### Data on densities of states near the Fermi level for crystals of space group I4/mmm

The table lists the densities of states near the Fermi level of 14 crystals of space group I4/mmm, calculated with revTPSS in VASP. Before the calculations, each crystal structure was relaxed with PBE. The mean atomic mass is not a calculated result but follows from the chemical formula.

| crystal | DOS within 0.2 eV of the Fermi level (states/eV per atom) | mean atomic mass (u) |
|---|---|---|
| Pt3W | 0.7 | 192.3 |
| Pb4As | 0.5 | 180.7 |
| LiAu3 | 0.2 | 149.5 |
| Ag3W | 1.0 | 126.9 |
| MnFe3Pt4 | 0.9 | 125.3 |
| TaPd3 | 0.4 | 125.1 |
| LaPd2As2 | 0.3 | 100.3 |
| TaGa3 | 0.2 | 97.5 |
| Hf2PdH2 | 0.7 | 93.1 |
| WSi2 | 0.1 | 80.0 |
| Fe2Ni5Ir | 0.7 | 74.7 |
| SrNi2Ge2 | 0.6 | 70.1 |
| MnFe3Ni4 | 0.8 | 57.2 |
| VNi3 | 0.7 | 56.8 |

Knowing the mean atomic mass of a crystal in this table says little about its density of states near the Fermi level. MnFe3Pt4 (mean atomic mass 125.3 u, density of states near the Fermi level 0.9 states/eV per atom) and TaPd3 (mean atomic mass 125.1 u, density of states near the Fermi level 0.4 states/eV per atom) match in mean atomic mass but not in density of states near the Fermi level.

For the 3 crystals that contain iron, the density of states near the Fermi level averages 0.8 states/eV per atom, compared with 0.5 states/eV per atom for the rest. Among these crystals, the density of states near the Fermi level of Ag3W is highest, at 1.0 states/eV per atom. That of WSi2 is lowest, at 0.1 states/eV per atom.